Calculated values of density, volume per atom and formation energy are reported here for 6 crystals that contain copper. All calculations used r2SCAN as implemented in the unnamed code.

| crystal | structure | density (g/cm³) | volume per atom (Å³) | formation energy (eV/atom) |
|---|---|---|---|---|
| AlCuRh2 | P4/mmm | 9.52 | 12.923 | −0.57 |
| Ti2NiCu | P2_1/m | 6.59 | 13.741 | −0.23 |
| Ga2CuAuS4 | I-4 | 5.53 | 19.835 | −0.59 |
| In4Cu | I4/mmm | 7.73 | 22.451 | 0.06 |
| CuGeTeSe | P4/mmm | 6.72 | 21.161 | −0.02 |
| Al2CuAu | P3m1 | 8.57 | 15.235 | −0.08 |

The data show a tendency for formation energy to increase with volume per atom: entries with a larger volume per atom mostly have a higher formation energy. The tendency does not hold for Ga2CuAuS4 compared with Ti2NiCu. With volume per atom values of 19.835 Å³ and 13.741 Å³, their formation energies are −0.59 eV/atom and −0.23 eV/atom, so the formation energy of Ga2CuAuS4 is lower.